### Band gap, density of states near the Fermi level, energy above the bulk and mean nearest-neighbour distance of sheets that contain selenium

For 12 sheets that contain selenium, the band gap, density of states near the Fermi level, energy above the bulk and mean nearest-neighbour distance were calculated with r2SCAN+D3(BJ) in VASP. The results are listed in the table below.

```
crystal,form,band gap (eV),DOS within 0.2 eV of the Fermi level (states/eV per atom),energy above the bulk (J/m²),mean nearest-neighbour distance (Å)
NbBSe,2 layers,0.00,0.216,0.478,2.2953
ZrSnSe4,single layer,0.00,0.141,0.315,2.6900
Ta2PdSe6,2 layers,0.00,0.131,0.444,2.5269
Nb2PdSe3S3,2 layers,0.00,0.153,0.457,2.4404
ZrHfTe2Se2,2 layers,0.00,0.093,0.352,2.7398
ReMoSeS3,2 layers,0.00,0.517,0.488,2.4025
CuSe,2 layers,0.00,0.721,0.651,2.4112
NbWSe4,single layer,0.00,0.478,0.473,2.5453
Zn3SiSe,single layer,0.00,0.163,0.402,2.4362
TiSeS,single layer,0.00,0.227,0.413,2.4595
HfWSe4,single layer,0.00,0.480,0.420,2.5748
VSe2,5 layers,0.00,0.776,0.479,2.4682
```

- Crystals with a larger mean nearest-neighbour distance tend to have a lower energy above the bulk.
- The tendency does not hold for NbWSe4 and Zn3SiSe. The mean nearest-neighbour distance of NbWSe4, 2.5453 Å, is larger than that of Zn3SiSe, 2.4362 Å, but its energy above the bulk, 0.473 J/m², is higher than the 0.402 J/m² of Zn3SiSe.
- No crystal in the table exceeds the mean nearest-neighbour distance of ZrHfTe2Se2, which is 2.7398 Å, and none falls below that of NbBSe, which is 2.2953 Å.
- Compare ReMoSeS3 and CuSe. Their mean nearest-neighbour distances, 2.4025 Å and 2.4112 Å, are close, while their energies above the bulk, 0.488 J/m² and 0.651 J/m², differ markedly.